**Computed volume per atom and density for crystals of two elements**

We calculate volume per atom and density for 15 crystals of two elements with PBEsol, running the unnamed code, and list the results below. The mean atomic mass follows from the formula of each crystal and is no output of the calculations.

```
crystal               volume per atom (Å³)  density (g/cm³)  mean atomic mass (u)
Pd4Mo (R-3m)                         14.64            11.83                104.33
ZnAs2 (I4_122)                       20.79             5.73                 71.74
Si3Ge (P-4m2)                        20.63             3.16                 39.22
Al2Co (CdI2 type)                    13.31             4.69                 37.63
HfPd3 (P6_3/mmc)                     15.48            13.35                124.44
Ti5Ga4 (P6_3/mcm)                    15.54             6.15                 57.58
Na9Pb4 (Cmcm)                        29.07             4.55                 79.67
TlBi (zinc blende)                   40.21             8.53                206.68
LiPt (WC type)                       13.48            12.44                101.01
HfN (rock salt)                      11.40            14.02                 96.25
FeCo5 (P-62m)                        10.50             9.23                 58.42
PtRu (P4/nmm)                        14.17            17.36                148.07
PdGe (NiAs type)                     16.56             8.98                 89.53
Cd2Pt (antifluorite)                 21.11            11.01                139.97
RuSn (P6/mmm)                        19.29             9.46                109.89
```

We see a general tendency for a higher mean atomic mass to go with a higher density. TlBi and HfN do not fit the tendency. With the higher mean atomic mass (206.68 u against 96.25 u), TlBi still has the lower density (8.53 g/cm³ against 14.02 g/cm³). The larger volume per atom explains why TlBi is less dense than HfN despite its heavier atoms. The volume per atom is 40.21 Å³ for TlBi and 11.40 Å³ for HfN, and density equals mean atomic mass over volume per atom.